Films that contain carbon compared by mean nearest-neighbour distance, surface energy, ionisation energy and electron affinity

For this exercise we calculated the mean nearest-neighbour distance, surface energy, ionisation energy and electron affinity of 6 films that contain carbon with WC, using SIESTA, and collected the results in the table.

| crystal | crystal structure | film | mean nearest-neighbour distance (Å) | surface energy (J/m²) | ionisation energy (eV) | electron affinity (eV) |
|---|---|---|---|---|---|---|
| ZnSnTeC(11-20) | R3m | 3.8 Å | 2.1583 | 0.5 | 5.12 | 3.8 |
| Si7C(11-20) | P3m1 | 3.6 Å | 2.1209 | 0.9 | 5.02 | 4.3 |
| Si2GeC(11-20) | P3m1 | 6.8 Å | 2.0091 | 0.5 | 4.39 | 4.3 |
| PbCO3(010) | Pnma | 7.7 Å | 1.5343 | 0.6 | 6.59 | 3.3 |
| CdCN2(110) | I-42d | 13.8 Å | 1.4766 | 0.3 | 5.93 | 3.5 |
| CO2(001) | P4_12_12 | 12.7 Å | 1.3554 | −0.2 | 8.83 | 3.5 |

Compare the mean nearest-neighbour distance with the ionisation energy: where the first is larger, the second is usually lower. Compare ZnSnTeC(11-20) with Si2GeC(11-20). Although ZnSnTeC(11-20) has the larger mean nearest-neighbour distance of the two (2.1583 Å against 2.0091 Å), its ionisation energy of 5.12 eV is higher than the 4.39 eV of Si2GeC(11-20). The mean nearest-neighbour distance is largest for ZnSnTeC(11-20), at 2.1583 Å, and smallest for CO2(001), at 1.3554 Å.